**Net spin moment per atom and density of states near the Fermi level of films with (110) faces**

For 12 films with (110) faces, the net spin moment per atom and density of states near the Fermi level were calculated with PBEsol using FLEUR MaX-R8.1. The values are given below. The crystal structures had been relaxed beforehand with PBE, a different method from the one used here.

| crystal | crystal structure | film | net moment per atom (μB) | DOS within 0.2 eV of the Fermi level (states/eV per atom) |
|---|---|---|---|---|
| Co(110) | fcc | 8.7 Å | 1.7 | 1.159 |
| FeNi(110) | P4/mmm | 8.9 Å | 1.7 | 0.887 |
| FeMo(110) | – | 9 Å, Fe at the surface | 1.3 | 1.047 |
| Al2CoNi(110) | P4/mmm | 4.1 Å | 0.0 | 0.797 |
| Al2CoCu(110) | P4/mmm | 8.2 Å | 0.1 | 0.521 |
| NiPt(110) | – | 8 Å, Pt at the surface | 0.5 | 1.675 |
| FeCo(110) | CsCl type | 10.0 Å | 2.2 | 0.662 |
| Nb3Mn2(110) | – | 12 Å, Mn at the surface | 1.4 | 1.226 |
| Fe(110) | bcc | 22.0 Å | 2.3 | 1.041 |
| Fe2CoAg(110) | Pmmm | 8.6 Å | 1.8 | 1.062 |
| MnZn2Cu(110) | P4/mmm | 7.7 Å | 0.8 | 0.620 |
| Fe2Ni(110) | I4/mmm | 8.8 Å | 2.0 | 1.040 |

The smallest net spin moment per atom is obtained for Al2CoNi(110) (0.0 μB) and the largest net spin moment per atom for Fe(110) (2.3 μB). Within this table, net spin moment per atom cannot be predicted from density of states near the Fermi level in any evident way. FeMo(110) and Fe(110) have almost the same density of states near the Fermi level (1.047 states/eV per atom and 1.041 states/eV per atom), but clearly differ in net spin moment per atom (1.3 μB and 2.3 μB).